This table holds calculated mean nearest-neighbour distance and surface energy for 7 films with (11-20) faces. The calculations used PET-OMat-S and were run in UPET.

| crystal | crystal structure | film | mean nearest-neighbour distance (Å) | surface energy (J/m²) |
|---|---|---|---|---|
| CdPbTeSe(11-20) | R3m | 8.5 Å | 2.71 | 0.1 |
| CuGeAsSe(11-20) | R3m | 3.9 Å | 2.37 | 0.4 |
| Al2In3AsP4(11-20) | R3m | 6.1 Å | 2.45 | 0.6 |
| CoAg(11-20) | WC type | 4.0 Å | 2.47 | 1.2 |
| Al4CoRu(11-20) | R-3m | 4.1 Å | 2.38 | 1.4 |
| ScInN2(11-20) | R-3m | 8.1 Å | 2.19 | 2.0 |
| NiRu(11-20) | R-3m | 7.9 Å | 2.48 | 2.4 |

For CdPbTeSe(11-20) the mean nearest-neighbour distance is 2.71 Å, the largest value here. For ScInN2(11-20) it is 2.19 Å, the smallest value. We find no clear trend of the surface energy with the mean nearest-neighbour distance in this set. Compare CuGeAsSe(11-20) (mean nearest-neighbour distance 2.37 Å, surface energy 0.4 J/m²) with Al4CoRu(11-20) (mean nearest-neighbour distance 2.38 Å, surface energy 1.4 J/m²). The mean nearest-neighbour distances are close, the surface energies clearly differ.